This table holds calculated density of states near the Fermi level and maximum atomic spin moment for 8 crystals that contain sulfur. The method is LDA, and the program is FLEUR MaX-R8.1. The geometries come from an earlier relaxation with rVV10, not from the method used for the values. The mean atomic mass is read off the formula. It is not an output of the calculations.

```
crystal            mean atomic mass (u)  DOS within 0.2 eV of the Fermi level (states/eV per atom)  max. spin moment of an atom (μB)
NbVS4 (P-6m2)                      45.3                                                      0.862                             0.476
MnGa2S4 (P-3m1)                    46.1                                                      0.280                             4.210
Ga2CoS4 (P-3m1)                    46.7                                                      0.258                             0.852
VSnS4 (P-3m1)                      49.6                                                      0.398                             1.034
HfVS4 (P-3m1)                      59.6                                                      0.339                             1.010
TiTeS (P-6m2)                      69.2                                                      0.825                             0.042
ReSnSe2S2 (P-3m1)                  87.8                                                      0.733                             0.486
Re2TeS3 (P3m1)                     99.4                                                      0.855                             0.000
```

The maximum atomic spin moment ranges from 0.000 μB for Re2TeS3 up to 4.210 μB for MnGa2S4. Crystals with a higher density of states near the Fermi level mostly have a smaller maximum atomic spin moment. VSnS4 and Ga2CoS4 go against this. VSnS4 has the higher density of states near the Fermi level, 0.398 states/eV per atom to 0.258 states/eV per atom, while its maximum atomic spin moment of 1.034 μB is larger than the 0.852 μB of Ga2CoS4.